### Calculated mean nearest-neighbour distance, lattice parameter c and density of states near the Fermi level of crystals of space group P4/mbm that contain germanium

This table lists the mean nearest-neighbour distance, lattice parameter c and density of states near the Fermi level of 6 crystals of space group P4/mbm that contain germanium, calculated with PBEsol in VASP. The mean atomic mass isn't a calculated result. It follows directly from the formula.

```
crystal   mean atomic mass (u)  mean nearest-neighbour distance (Å)  c (Å)  DOS within 0.2 eV of the Fermi level (states/eV per atom)
Hf3Ge2                     136                                 2.69  3.653                                                       0.69
Ga3Ge2                      71                                 2.72  3.814                                                       0.48
Y2MgGe2                     69                                 2.74  4.189                                                       0.30
Gd2MgGe2                    97                                 2.76  4.224                                                       0.34
Pr2Ge2Sn                   109                                 2.80  4.338                                                       3.12
La2MgGe2                    89                                 2.85  4.448                                                       0.38
```

- Among these, Pr2Ge2Sn has the highest density of states near the Fermi level (3.12 states/eV per atom) and Y2MgGe2 has the lowest density of states near the Fermi level (0.30 states/eV per atom).
- On the whole, a higher mean atomic mass goes along with a higher density of states near the Fermi level in this table.
- Gd2MgGe2 and Ga3Ge2 go against the trend. With 97 u against 71 u, Gd2MgGe2 has the higher mean atomic mass, yet its density of states near the Fermi level of 0.34 states/eV per atom is lower than the 0.48 states/eV per atom of Ga3Ge2.